A look at molybdenum-doped crystals through their distance to the site's neighbours and gap between filled and empty levels

The table below lists the distance to the site's neighbours and gap between filled and empty levels of 8 molybdenum-doped crystals, all calculated with r2SCAN in the unnamed code.

| crystal | crystal structure | defect | mean distance to neighbours (Å) | gap between filled and empty levels (eV) |
|---|---|---|---|---|
| GaCuSe2 | I-42d | Mo-doped, cell of 32 atoms | 2.43 | 0.000 |
| CdSe | wurtzite | Mo-doped, cell of 36 atoms | 2.49 | 0.000 |
| PbTe | rock salt | Mo-doped, cell of 32 atoms | 3.00 | 0.000 |
| Cu2ZnSnS4 | I-4 | Mo-doped, cell of 40 atoms | 2.32 | 0.616 |
| Ta3NbN4O4 | Cm | Mo-doped, cell of 48 atoms | 2.03 | 0.717 |
| ZnTe | zinc blende | Mo-doped, cell of 32 atoms | 2.65 | 0.831 |
| Al2O3 | R-3c | Mo-doped, cell of 40 atoms | 2.07 | 2.757 |
| ZnWO4 | P2/c | Mo-doped, cell of 24 atoms | 1.95 | 2.957 |

The distance to the site's neighbours ranges from 1.95 Å for Mo-doped ZnWO4 up to 3.00 Å for Mo-doped PbTe. Crystals with a larger gap between filled and empty levels tend to have a smaller distance to the site's neighbours. The tendency does not hold everywhere. Compared with Mo-doped GaCuSe2, Mo-doped ZnTe has a larger gap between filled and empty levels (0.831 eV against 0.000 eV) but a larger distance to the site's neighbours (2.65 Å against 2.43 Å). On average, the distance to the site's neighbours is 2.02 Å for the 3 crystals that contain oxygen and 2.58 Å for the remaining ones.